**Results for films that contain zinc: ionisation energy, electron affinity and minimum direct gap**

The following values are calculated, not measured: ionisation energy, electron affinity and minimum direct gap for 16 films that contain zinc, obtained with WC in GPAW. The crystal structures had been relaxed with r2SCAN before these calculations.

| crystal | crystal structure | film | ionisation energy (eV) | electron affinity (eV) | minimum direct gap (eV) |
|---|---|---|---|---|---|
| ZnSnAs2(110) | I-42d | 10.3 Å | 4.9 | 4.6 | 0.408 |
| LuZnCuAs2(11-20) | P3m1 | 8.1 Å | 4.1 | 3.6 | 0.620 |
| ZnO(10-10) | wurtzite | 11.4 Å | 5.8 | 4.9 | 0.861 |
| CaZn2P2(11-20) | P-3m1 | 6.0 Å | 4.3 | 3.5 | 0.873 |
| ZnHgSeS(11-20) | P3m1 | 8.1 Å | 5.9 | 4.5 | 1.396 |
| ZnCd2SeS2(100) | I-4m2 | 8.1 Å | 5.7 | 4.3 | 1.471 |
| ZnCdTeSe(11-20) | R3m | 6.4 Å | 5.5 | 3.9 | 1.512 |
| ZnCdSe2(11-20) | R3m | 8.3 Å | 5.8 | 4.2 | 1.583 |
| Mg3Zn2CdTe6(10-10) | P31m | 20.1 Å | 5.5 | 3.9 | 1.654 |
| MgZnO2(010) | Pmc2_1 | 16.8 Å | 5.1 | 3.4 | 1.665 |
| HgZnTe2(11-20) | R3m | 4.4 Å | 5.2 | 3.5 | 1.880 |
| ZnPbS2(11-20) | R3m | 7.8 Å | 5.2 | 3.5 | 1.903 |
| Zn4TeSe2S(100) | I-42m | 5.7 Å | 5.8 | 3.7 | 2.048 |
| MgZn2Te3(100) | Imm2 | 6.5 Å | 5.4 | 3.5 | 2.070 |
| Zn2BeSeS2(11-20) | P3m1 | 7.5 Å | 6.0 | 3.3 | 2.665 |
| MgZnSeS(11-20) | R3m | 4.0 Å | 6.4 | 3.2 | 3.178 |

There is a general tendency for the electron affinity to be smaller in crystals whose minimum direct gap is larger, with some departures. This does not hold for Mg3Zn2CdTe6(10-10) and CaZn2P2(11-20). Although the minimum direct gap of Mg3Zn2CdTe6(10-10) is larger (1.654 eV compared with 0.873 eV), its electron affinity is larger (3.9 eV compared with 3.5 eV).